**Crystals of space group Pm-3: calculated shear modulus, volume per atom and Debye temperature**

This table gathers calculated values of shear modulus, volume per atom and Debye temperature for 14 crystals of space group Pm-3. The calculations used PET-MAD-S 1.6 and were run in UPET.

```
crystal  shear modulus (GPa)  volume per atom (Å³)  elastic Debye temperature (K)
AlMo6Sn               117.57                 15.90                            464
Nb6AlIn                45.29                 18.18                            303
Al7Mo                  63.27                 15.70                            542
Nb6SnPb                57.82                 18.99                            306
Ta7Ir                  77.03                 17.46                            270
Nb6InPb                51.69                 19.04                            290
AlIrMo6               116.69                 15.21                            438
RhIrMo6                79.81                 15.26                            349
AlGaMo6               119.15                 15.15                            479
AlPtMo6               131.62                 15.31                            464
IrW7                  123.44                 15.84                            334
Nb7Mo                  48.94                 17.96                            304
IrMo7                  98.76                 15.54                            390
PtIrMo6                74.73                 15.41                            322
```

- At the two ends of the volume per atom range sit Nb6InPb, with 19.04 Å³, and AlGaMo6, with 15.15 Å³.
- The Debye temperature and the volume per atom broadly move in opposite directions: where the Debye temperature is higher, the volume per atom is mostly smaller.
- For AlMo6Sn and PtIrMo6 the pattern is reversed: AlMo6Sn leads in Debye temperature (464 K against 322 K), yet its volume per atom is larger (15.90 Å³ against 15.41 Å³).
- On average, the volume per atom is 18.54 Å³ for the 4 crystals that contain niobium and 15.68 Å³ for the others.